**Calculated transverse speed of sound and band gap for crystals of three elements**

For this exercise we calculated the transverse speed of sound and band gap of 13 crystals of three elements with LDA, using VASP 6.6.1, and collected the results in the table. The mean atomic mass is included for comparison. It is taken from the formula and does not depend on the calculations.

| crystal | transverse speed of sound (km/s) | mean atomic mass (u) | band gap (eV) |
|---|---|---|---|
| Pb5SeS4 (I4/mmm) | 2.026 | 124.3 | 0.0 |
| CsK2Cl3 (C2/m) | 2.080 | 52.9 | 4.8 |
| TiNiGe (half-Heusler) | 3.676 | 59.7 | 0.7 |
| ZnSiN2 (P3m1) | 4.512 | 30.4 | 0.9 |
| Al3As2P (I-4m2) | 3.580 | 43.6 | 1.3 |
| SrCaTe2 (P4/mmm) | 2.269 | 95.7 | 1.3 |
| CaClF (P4/nmm) | 3.298 | 31.5 | 5.3 |
| ZrTiN2 (P4/mmm) | 5.198 | 41.8 | 0.0 |
| MgBe2P2 (P-3m1) | 4.986 | 20.9 | 0.5 |
| LiZnP (half-Heusler) | 3.900 | 34.4 | 1.1 |
| Al4AsP3 (Amm2) | 4.053 | 34.5 | 1.2 |
| AgAuS (Cmcm) | 1.194 | 112.3 | 0.2 |
| SrMgO2 (R-3m) | 3.700 | 36.0 | 3.4 |

Crystals with a higher mean atomic mass mostly have a lower transverse speed of sound, although this is a tendency rather than a strict rule. ZrTiN2 and CaClF go against this. The mean atomic mass is higher for ZrTiN2 (41.8 u) than for CaClF (31.5 u), whereas the transverse speed of sound of ZrTiN2, 5.198 km/s, is higher than that of CaClF, 3.298 km/s. The transverse speed of sound ranges from 1.194 km/s for AgAuS to 5.198 km/s for ZrTiN2.

It is common for LDA to give band gaps below the measured values.